**Crystals of space group P-3m1: minimum direct gap and lattice parameter a**

So what's in the table: 8 crystals of space group P-3m1, with minimum direct gap and lattice parameter a for each, worked out using rVV10 in Quantum ESPRESSO 7.5.

| crystal | minimum direct gap (eV) | a (Å) |
|---|---|---|
| GeBi4Te7 | 0.352 | 4.459 |
| SrZn2N2 | 0.360 | 3.585 |
| Ge2Bi2Te5 | 0.514 | 4.402 |
| SrZn2P2 | 0.747 | 4.126 |
| Sc2Ge2Se5 | 0.836 | 3.968 |
| Y2Ge2Te5 | 0.882 | 4.364 |
| Mo2Se3S | 1.284 | 3.318 |
| WSeS | 1.614 | 3.284 |

The largest minimum direct gap in the table belongs to WSeS, at 1.614 eV, and the smallest to GeBi4Te7, at 0.352 eV. Lattice parameter a and minimum direct gap mostly pull in opposite directions in this table. It doesn't hold for Y2Ge2Te5 compared with SrZn2N2. Its lattice parameter a is larger (4.364 Å against 3.585 Å), yet its minimum direct gap, at 0.882 eV, is larger than that of SrZn2N2, at 0.360 eV. Averaged over the 3 crystals that contain selenium, minimum direct gap comes to 1.245 eV. For all the others it's 0.571 eV.